Computed mean nearest-neighbour distance, density of states near the Fermi level and bulk modulus: crystals that contain magnesium

For this exercise we took 14 crystals that contain magnesium and calculated their mean nearest-neighbour distance, density of states near the Fermi level and bulk modulus with LDA, using VASP. The results are in the table.

| crystal | structure | mean nearest-neighbour distance (Å) | DOS within 0.2 eV of the Fermi level (states/eV per atom) | bulk modulus (GPa) |
|---|---|---|---|---|
| MgRh | CsCl type | 2.643 | 0.61 | 141 |
| Li2Mg | cubic Laves | 2.858 | 0.54 | 24 |
| Na2MgZn | P6_3/mmc | 2.917 | 0.49 | 23 |
| Na2MgHg | P6_3/mmc | 2.963 | 0.48 | 26 |
| Mg3Sn | P6_3/mmc | 3.090 | 0.46 | 47 |
| MgTl | CsCl type | 3.094 | 0.36 | 44 |
| Li2MgTl | Heusler | 2.841 | 0.30 | 35 |
| MgAg2 | Immm | 2.817 | 0.29 | 99 |
| Mg2CdCu | Heusler | 2.801 | 0.28 | 71 |
| MgAg | CsCl type | 2.805 | 0.27 | 82 |
| Li2MgPb | Heusler | 2.890 | 0.24 | 35 |
| MgB2 | P6/mmm | 1.991 | 0.23 | 161 |
| MgAgSb | half-Heusler | 2.776 | 0.16 | 73 |
| MgTiB4 | P6/mmm | 1.963 | 0.14 | 203 |

As a rule, a higher bulk modulus went along with a smaller mean nearest-neighbour distance in this table. The rule was a tendency, and it had exceptions. The trend breaks for Mg3Sn and Li2Mg. Although the bulk modulus of Mg3Sn is higher (47 GPa, compared with 24 GPa for Li2Mg), the mean nearest-neighbour distance of Mg3Sn is larger (3.090 Å, compared with 2.858 Å). A second case that broke the pattern involved MgTl and Na2MgZn. For MgTl we obtained a bulk modulus of 44 GPa and a mean nearest-neighbour distance of 3.094 Å, and for Na2MgZn a bulk modulus of 23 GPa and a mean nearest-neighbour distance of 2.917 Å. So MgTl had the higher bulk modulus, but its mean nearest-neighbour distance was larger. It was also useful to average by group. For the 3 crystals that contain lithium, the mean bulk modulus came to 31 GPa, compared with 88 GPa for the remaining crystals. Of all the crystals, MgTiB4 had the highest bulk modulus (203 GPa), while Na2MgZn had the lowest (23 GPa).